Below you will find 10 point defects in crystals that contain nitrogen, together with their distance to the site's neighbours, density of states near the Fermi level and change in volume per atom. These numbers were calculated using the unnamed plane-wave code and PBEsol.

```json
[
  {"crystal": "Hf2Ti4C3N3", "crystal structure": "Cm", "defect": "P-doped, cell of 24 atoms", "mean distance to neighbours (Å)": 2.32, "DOS within 0.4 eV of the Fermi level (states/eV per atom)": 0.33, "change in volume (%)": 3.992},
  {"crystal": "Ti2AlN", "crystal structure": "P6_3/mmc", "defect": "6.25% Pb", "mean distance to neighbours (Å)": 2.67, "DOS within 0.4 eV of the Fermi level (states/eV per atom)": 0.44, "change in volume (%)": 3.428},
  {"crystal": "TiN", "crystal structure": "rock salt", "defect": "12.5% Pd", "mean distance to neighbours (Å)": 2.24, "DOS within 0.4 eV of the Fermi level (states/eV per atom)": 0.56, "change in volume (%)": 3.080},
  {"crystal": "Zr3HfCN3", "crystal structure": "Amm2", "defect": "Bi-doped, cell of 32 atoms", "mean distance to neighbours (Å)": 2.41, "DOS within 0.4 eV of the Fermi level (states/eV per atom)": 0.28, "change in volume (%)": 2.409},
  {"crystal": "ZrHf2Ta3N6", "crystal structure": "P3m1", "defect": "S-doped, cell of 48 atoms", "mean distance to neighbours (Å)": 2.37, "DOS within 0.4 eV of the Fermi level (states/eV per atom)": 0.30, "change in volume (%)": 1.955},
  {"crystal": "Nb4N3", "crystal structure": "I4/mmm", "defect": "B-doped, cell of 35 atoms", "mean distance to neighbours (Å)": 2.19, "DOS within 0.4 eV of the Fermi level (states/eV per atom)": 0.43, "change in volume (%)": 1.039},
  {"crystal": "Hf2Ti3CN4", "crystal structure": "R-3m", "defect": "Nb-doped, cell of 40 atoms", "mean distance to neighbours (Å)": 2.18, "DOS within 0.4 eV of the Fermi level (states/eV per atom)": 0.35, "change in volume (%)": 0.584},
  {"crystal": "Zr2Hf3N5", "crystal structure": "R-3m", "defect": "C-doped, cell of 30 atoms", "mean distance to neighbours (Å)": 2.25, "DOS within 0.4 eV of the Fermi level (states/eV per atom)": 0.29, "change in volume (%)": 0.551},
  {"crystal": "W3Mo2N5", "crystal structure": "Cm", "defect": "11.1% Ta", "mean distance to neighbours (Å)": 2.17, "DOS within 0.4 eV of the Fermi level (states/eV per atom)": 0.50, "change in volume (%)": 0.389},
  {"crystal": "MoN", "crystal structure": "Amm2", "defect": "W-doped, −3% biaxial strain in the (10-10) plane, cell of 32 atoms", "mean distance to neighbours (Å)": 2.12, "DOS within 0.4 eV of the Fermi level (states/eV per atom)": 0.51, "change in volume (%)": 0.070}
]
```

As a rule, crystals with a larger distance to the site's neighbours also have a larger change in volume per atom, though there are exceptions. Compare Bi-doped Zr3HfCN3 with P-doped Hf2Ti4C3N3. Although Bi-doped Zr3HfCN3 has the larger distance to the site's neighbours of the two (2.41 Å and 2.32 Å), its change in volume per atom of 2.409 % is smaller than the 3.992 % of P-doped Hf2Ti4C3N3. The largest distance to the site's neighbours in this table is that of Ti2AlN with 6.25% Pb, 2.67 Å, while the smallest is that of W-doped MoN, 2.12 Å.